Listed below are 16 sulfur vacancies with their maximum shift of a host atom, gap between filled and empty levels and outward shift of the neighbours. All values were computed with PBEsol using VASP 6.6.1.

| crystal | crystal structure | defect | max. shift of a host atom (Å) | gap between filled and empty levels (eV) | mean outward shift of neighbours (Å) |
|---|---|---|---|---|---|
| Cd3SeS2 | P3m1 | S vacancy (site 1 of 4), cell of 35 atoms | 0.82 | 0.7 | -0.37 |
| Zn2BeCd3S6 | P3m1 | S vacancy (site 5 of 6), cell of 35 atoms | 0.52 | 1.3 | -0.35 |
| MgZn2CdS4 | Amm2 | S vacancy (next to 2 Mg and 2 Zn), cell of 31 atoms | 0.38 | 1.8 | -0.27 |
| ZnCd3S4 | P-43m | S vacancy, cell of 31 atoms | 0.57 | 1.9 | -0.26 |
| Zn5CdS6 | P3m1 | S vacancy (site 5 of 6), cell of 35 atoms | 0.61 | 1.6 | -0.25 |
| Cd2SeS | P3m1 | S vacancy, cell of 35 atoms | 0.73 | 1.2 | -0.23 |
| NaS | P-62m | S vacancy (site 2 of 2), cell of 35 atoms | 0.30 | 1.1 | -0.20 |
| Li3BS3 | Pnma | S vacancy (site 2 of 2), cell of 27 atoms | 0.27 | 1.4 | -0.18 |
| MgZn2S3 | R3m | S vacancy (next to 1 Mg and 3 Zn), cell of 23 atoms | 0.58 | 1.3 | -0.15 |
| Ba2Li2CS | P-6m2 | S vacancy, cell of 23 atoms | 0.12 | 0.1 | -0.12 |
| CdZnS2 | R3m | S vacancy (next to 4 Zn), cell of 31 atoms | 0.66 | 1.3 | -0.06 |
| MgZn5Te2S4 | P3m1 | S vacancy (site 2 of 4), cell of 35 atoms | 0.67 | 0.3 | 0.00 |
| Zn3Cd3SeS5 | P3m1 | S vacancy (site 3 of 5), cell of 35 atoms | 0.77 | 1.2 | 0.01 |
| Sn4Se3S5 | Cm | S vacancy (site 1 of 4), cell of 23 atoms | 0.56 | 0.0 | 0.07 |
| Zn3Hg2Te3S2 | R3m | S vacancy (next to 1 Hg and 3 Zn), cell of 29 atoms | 1.42 | 0.1 | 0.22 |
| ZrS2 | – | S vacancy, sheet, cell of 35 atoms | 0.39 | 0.0 | 0.39 |

Averaged over the 8 crystals that contain cadmium, the gap between filled and empty levels is 1.4 eV. The remaining crystals average 0.5 eV. Where the gap between filled and empty levels is larger, the outward shift of the neighbours is mostly smaller. The trend does not hold for the S vacancy in Li3BS3 against the S vacancy in Cd3SeS2. Although the S vacancy in Li3BS3 has a larger gap between filled and empty levels, 1.4 eV compared with 0.7 eV, its outward shift of the neighbours of -0.18 Å is larger than the -0.37 Å of the S vacancy in Cd3SeS2.